Ionisation energy, minimum direct gap and surface energy for a set of films that contain selenium

We calculated the ionisation energy, minimum direct gap and surface energy of 11 films that contain selenium with PBE in CP2K, and the table summarizes the results.

```
crystal             crystal structure    film  ionisation energy (eV)  minimum direct gap (eV)  surface energy (J/m²)
LiGaSe2(11-20)                    R3m   8.1 Å                     5.7                     1.33                    0.2
ZnCdTeSe(11-20)                   R3m   4.3 Å                     5.6                     2.17                    0.2
MgCdSeS(11-20)                    R3m   6.3 Å                     6.0                     2.20                    0.4
SnPb4Te2Se3(11-20)                R3m   6.7 Å                     4.5                     0.64                    0.4
Cd5Te4Se(11-20)                   R3m   9.2 Å                     5.3                     1.35                    0.2
KIn2AgSe2(11-20)                P-3m1   8.1 Å                     3.9                     0.60                    0.2
PtSnSe4(110)                     Imma  10.9 Å                     5.5                     0.45                    0.4
Zn2SeS(10-10)                  P6_3mc   6.8 Å                     5.7                     1.75                    0.4
ZnSe(11-20)                  wurtzite  10.1 Å                     5.8                     1.91                    0.3
GeSnTeSe(11-20)                   R3m   4.2 Å                     4.8                     1.09                    0.2
CaSeO3(110)                      Pnma  10.3 Å                     6.2                     4.11                    0.5
```

The ionisation energy is highest for CaSeO3(110) (6.2 eV) and lowest for KIn2AgSe2(11-20) (3.9 eV). The minimum direct gap and the ionisation energy tend to go together in this table: a larger minimum direct gap usually comes with a higher ionisation energy. Compare SnPb4Te2Se3(11-20) with PtSnSe4(110). Although SnPb4Te2Se3(11-20) has the larger minimum direct gap (0.64 eV versus 0.45 eV), its ionisation energy of 4.5 eV is lower than the 5.5 eV of PtSnSe4(110).